**A table of point defects in crystals that contain silicon: maximum gap near the Fermi level and distance to the site's neighbours**

The table brings together 13 point defects in crystals that contain silicon and their maximum gap near the Fermi level and distance to the site's neighbours, every figure the result of a calculation with PBEsol, run in the unnamed plane-wave code.

| crystal | crystal structure | defect | max. gap near the Fermi level (eV) | mean distance to neighbours (Å) |
|---|---|---|---|---|
| MgSiO3 | C2/c | B-doped, cell of 40 atoms | 4.54 | 1.50 |
| Si3SnC4 | P3m1 | B-doped, −1.5% biaxial strain in the (0001) plane, cell of 32 atoms | 0.88 | 1.94 |
| SiGeSn2O8 | Cmm2 | Sb-doped, cell of 48 atoms | 1.09 | 2.04 |
| SiO2 | rutile | Pb-doped, cell of 48 atoms | 3.33 | 2.05 |
| Si3Ge3N8 | C2 | Sb-doped, cell of 28 atoms | 1.62 | 2.06 |
| SiC | P6_3mc | 3.12% P | 0.96 | 2.15 |
| SiN2 | Pa-3 | Bi-doped, cell of 48 atoms | 1.87 | 2.19 |
| ZnCu2SiS4 | Pmn2_1 | Ge-doped, cell of 32 atoms | 1.05 | 2.25 |
| MgSiN2 | Pna2_1 | Se-doped, cell of 32 atoms | 2.84 | 2.31 |
| MgCu2SiSe4 | Pmn2_1 | Ge-doped, cell of 32 atoms | 0.63 | 2.40 |
| Si7Ge | Cm | 1.59% Al | 0.39 | 2.42 |
| SiGe | Cm | Bi-doped, cell of 36 atoms | 0.32 | 2.70 |
| Cu2HgSiTe4 | I-42m | Sb-doped, cell of 40 atoms | 0.27 | 2.85 |

On the whole, crystals with a larger distance to the site's neighbours have a smaller maximum gap near the Fermi level, though the rule is not strict. The trend is not without exceptions. The distance to the site's neighbours of Se-doped MgSiN2 is larger than that of B-doped Si3SnC4, 2.31 Å compared with 1.94 Å, but the maximum gap near the Fermi level of Se-doped MgSiN2 is larger: 2.84 eV against 0.88 eV. Averaged over the 3 crystals that contain oxygen, the distance to the site's neighbours is 1.86 Å. For the others, it is 2.33 Å.